# Crystals that contain selenium, calculated basal-plane phonon-limited hole mobility at 300 K and elastic constant C13

We ran PBEsol calculations in Quantum ESPRESSO for 12 crystals that contain selenium. The table shows the resulting basal-plane phonon-limited hole mobility at 300 K and elastic constant C13. The mobility also draws on other calculations: HSE06 bands from VASP, and GGA electron–phonon couplings from Quantum ESPRESSO.

| crystal | structure | basal-plane phonon-limited hole mobility at 300 K (cm²/(V s)) | C13 (GPa) |
|---|---|---|---|
| ZnCdSe2 | P-4m2 | 77.65 | 50.15 |
| Zn2TeSe | P-4m2 | 183.00 | 46.33 |
| MgPbSe2 | R-3m | 125.87 | 43.99 |
| ZnCdSeS | P3m1 | 59.27 | 42.90 |
| ZnCdSeS | R3m | 68.06 | 42.83 |
| Zn2SeS | P3m1 | 100.84 | 42.46 |
| ZnBeSe2 | R3m | 186.54 | 39.72 |
| YHSe | P-6m2 | 561.86 | 38.90 |
| MgCdSeS | R3m | 22.24 | 37.91 |
| MgZnSe2 | P3m1 | 41.83 | 37.25 |
| ZnBeTeSe | R3m | 315.62 | 33.42 |
| NaYSe2 | R-3m | 43.66 | 22.75 |

ZnCdSe2 has the highest elastic constant C13 here (50.15 GPa). NaYSe2 has the lowest (22.75 GPa). In these crystals, basal-plane phonon-limited hole mobility at 300 K and elastic constant C13 do not appear to be related in any clear way.